# Computed band gap, lattice parameter c and volume per atom for crystals of space group I4/mcm that contain aluminium

Using the unnamed code with PBE, the band gap, lattice parameter c and volume per atom were computed for 7 crystals of space group I4/mcm that contain aluminium. The table below summarises the results.

\begin{tabular}{lrrr}
\hline
crystal & band gap (eV) & c (Å) & volume per atom (Å³) \\
\hline
YAlO3 & 3.7 & 7.4740 & 10.300 \\
Al2Pt & 0.0 & 5.3292 & 16.442 \\
Zr2Al & 0.0 & 5.3776 & 21.046 \\
AlInO3 & 0.8 & 7.2110 & 10.270 \\
LaAlO3 & 3.6 & 7.6743 & 11.148 \\
AlGaO3 & 0.6 & 6.7801 & 9.760 \\
AlBiO3 & 1.6 & 7.6903 & 11.023 \\
\hline
\end{tabular}

On the whole, where the band gap was larger, the lattice parameter c was larger too. One exception was YAlO3, whose band gap of 3.7 eV was larger than the 1.6 eV of AlBiO3, while its lattice parameter c, 7.4740 Å, was smaller than that of AlBiO3, 7.6903 Å. Of the crystals in the table, AlBiO3 had the largest lattice parameter c, at 7.6903 Å, and Al2Pt the smallest, at 5.3292 Å.

It is known that PBE tends to give band gaps below the measured values.